### In-plane Young's modulus and mean nearest-neighbour distance of single layers that contain sulfur

Using LAMMPS at the Stillinger-Weber level, we have calculated the in-plane Young's modulus and mean nearest-neighbour distance of 14 single layers that contain sulfur, and the table below sets them side by side.

| crystal | in-plane Young's modulus (N/m) | mean nearest-neighbour distance (Å) |
|---|---|---|
| Mo3Se2S4 | 97.05 | 2.4152 |
| Mo3Se5S | 100.84 | 2.4838 |
| MoS2 | 97.73 | 2.3811 |
| W2MoS6 | 114.29 | 2.3842 |
| Mo3SeS5 | 97.20 | 2.3981 |
| Mo4Te4SeS3 | 78.35 | 2.5384 |
| Mo4Te4Se3S | 84.99 | 2.5687 |
| W2MoTe3S3 | 86.77 | 2.5259 |
| Mo2Se3S | 99.55 | 2.4633 |
| WMo2Te3S3 | 80.69 | 2.5251 |
| WTeS | 93.42 | 2.5009 |
| Mo2SeS3 | 96.74 | 2.4034 |
| Mo2Te2SeS | 81.55 | 2.5476 |
| WSeS | 121.96 | 2.4411 |

We can see a general tendency here: where the in-plane Young's modulus is higher, the mean nearest-neighbour distance is mostly smaller. Mo3Se5S is one case that doesn't fit. Its in-plane Young's modulus of 100.84 N/m is higher than the 96.74 N/m of Mo2SeS3. Its mean nearest-neighbour distance of 2.4838 Å is larger than the 2.4034 Å of Mo2SeS3. We see the same kind of departure in WSeS and MoS2. Of the two, WSeS has the higher in-plane Young's modulus, with 121.96 N/m against 97.73 N/m for MoS2, and yet the mean nearest-neighbour distance of WSeS, 2.4411 Å, is larger than that of MoS2, 2.3811 Å. The mean nearest-neighbour distance ranges from 2.3811 Å for MoS2 up to 2.5687 Å for Mo4Te4Se3S.